**Table of band gaps for crystals of space group Pmmn that contain oxygen**

Listed below are 10 crystals of space group Pmmn that contain oxygen. Their band gaps were calculated in VASP with LAK. Structures were relaxed beforehand with r2SCAN. Mean atomic mass: from the formula, not from the calculations.

```
crystal    band gap (eV)  mean atomic mass (u)
NaV2O5               0.6                 25.61
SiGeSn2O8            2.8                 38.84
ZrHfO4               4.9                 55.62
LiMnO2               1.7                 23.47
CaCu2O3              0.0                 35.86
LiV2O5               0.4                 23.60
RbV2O5               0.6                 33.42
Nb2O5                2.8                 37.97
Ta2O5                3.0                 63.13
HfTiO4               2.9                 48.39
```

The largest band gap belongs to ZrHfO4 at 4.9 eV, the smallest band gap to CaCu2O3 at 0.0 eV. Crystals with a larger band gap mostly have a higher mean atomic mass. For LiMnO2 the band gap is larger than for CaCu2O3 (1.7 eV, 0.0 eV), but the mean atomic mass is lower (23.47 u, 35.86 u).